Calculations with PBEsol in VASP gave the maximum atomic spin moment and maximum gap near the Fermi level for 14 yttrium-doped crystals, which are tabulated below.

| crystal | crystal structure | defect | max. spin moment of an atom (μB) | max. gap near the Fermi level (eV) |
|---|---|---|---|---|
| MoO3 | P2_1/c | Y-doped, cell of 32 atoms | 0.519 | 1.307 |
| Hf2SiSnO8 | I-4m2 | Y-doped, cell of 24 atoms | 0.072 | 3.295 |
| GdBi2IO4 | P4/mmm | Y-doped, cell of 32 atoms | 6.776 | 1.361 |
| HfNF | half-Heusler | Y-doped, cell of 48 atoms | 0.075 | 3.739 |
| HfO2 | P4_2/nmc | Y-doped, cell of 24 atoms | 0.067 | 4.629 |
| ZrO2 | Pca2_1 | Y-doped, cell of 24 atoms | 0.133 | 3.781 |
| GdB3O6 | C2/c | Y-doped, cell of 40 atoms | 6.796 | 3.095 |
| BaCl2 | fluorite | Y-doped, cell of 24 atoms | 0.569 | 4.932 |
| Hf2Si3C5 | P3m1 | Y-doped, cell of 40 atoms | 0.127 | 0.881 |
| ZrHfGe2O8 | P422 | Y-doped, cell of 48 atoms | 0.035 | 3.658 |
| Zr2HfTiO8 | P-42m | Y-doped, cell of 24 atoms | 0.079 | 3.406 |
| ZrHfO4 | P2_1/m | Y-doped, cell of 24 atoms | 0.358 | 4.200 |
| CaHF | half-Heusler | Y-doped, cell of 24 atoms | 0.321 | 3.939 |
| ZrHf2TiO8 | P-42m | Y-doped, cell of 24 atoms | 0.082 | 3.405 |

The values gave no indication of a clear link between the maximum atomic spin moment and the maximum gap near the Fermi level. Among these crystals, the maximum atomic spin moment was largest for Y-doped GdB3O6, with 6.796 μB, and smallest for Y-doped ZrHfGe2O8, with 0.035 μB.